For 10 crystals of space group P3m1 that contain germanium, we calculated the density of states near the Fermi level, lattice parameter a, density and formation energy with vdW-DF-cx, using SIESTA. The results are collected in the table that follows.

```
crystal      DOS within 0.2 eV of the Fermi level (states/eV per atom)   a (Å)  density (g/cm³)  formation energy (eV/atom)
TaWGe                                                            0.543  3.1745            14.04                       0.305
GePb4C                                                           0.417  3.6171             9.23                       0.579
GePb4C3                                                          0.277  3.9101             8.75                       1.299
Mo3Ge2Sn2C3                                                      0.521  3.3431             6.65                       0.493
GeSn4C3                                                          0.216  3.7280             6.27                       0.797
ScGaGe2Te5                                                       0.347  4.1349             5.91                      −0.452
GeSn4C                                                           0.248  4.1971             5.70                       0.524
ScInGeS                                                          0.227  4.4111             4.42                      −0.752
Si4GeC3                                                          0.219  3.0564             3.40                       0.053
Si4GeC                                                           0.108  3.6510             3.09                       0.358
```

The lattice parameter a ranges from 3.0564 Å for Si4GeC3 up to 4.4111 Å for ScInGeS. In this table, the density and the lattice parameter a show no clear relation to each other.